### Calculation record: effective electron mass and band gap of crystals of four elements

The following table holds the effective electron mass and band gap of 8 crystals of four elements. The values come from calculations in VASP 6.6.1 with SCAN. Before these calculations, all structures had been relaxed with HSE06. The mean atomic mass is taken from the formula, not calculated.

```
crystal       structure  mean atomic mass (u)  electron mass (mₑ)  band gap (eV)
AlGaAg2S4           I-4                    55               0.211           1.95
AlGaAg2S4        P222_1                    55               0.213           1.91
CsRb3Pb4Br12      Im-3m                   109               0.223           1.99
CsRbPb2Br6       P4/mmm                   111               0.224           1.99
Cs3RbPb4Br12      Im-3m                   114               0.225           2.00
BaHfAl2O6           R32                    47               0.575           3.60
La2ScAlO6          C2/m                    45               0.868           4.54
BaTiAl2O6           R32                    34               1.033           1.99
```

BaTiAl2O6 shows the largest effective electron mass in the table, 1.033 mₑ. The smallest effective electron mass, 0.211 mₑ, belongs to AlGaAg2S4 (I-4). The band gap and the effective electron mass tend to rise together: where the band gap is larger, the effective electron mass is mostly larger as well. Compared with BaTiAl2O6, Cs3RbPb4Br12 has a larger band gap (2.00 eV against 1.99 eV) but an effective electron mass that is smaller (0.225 mₑ against 1.033 mₑ). This pair runs against the tendency. For Cs3RbPb4Br12 and BaTiAl2O6, the band gap nearly coincides (2.00 eV, 1.99 eV), while the effective electron mass separates them (0.225 mₑ, 1.033 mₑ).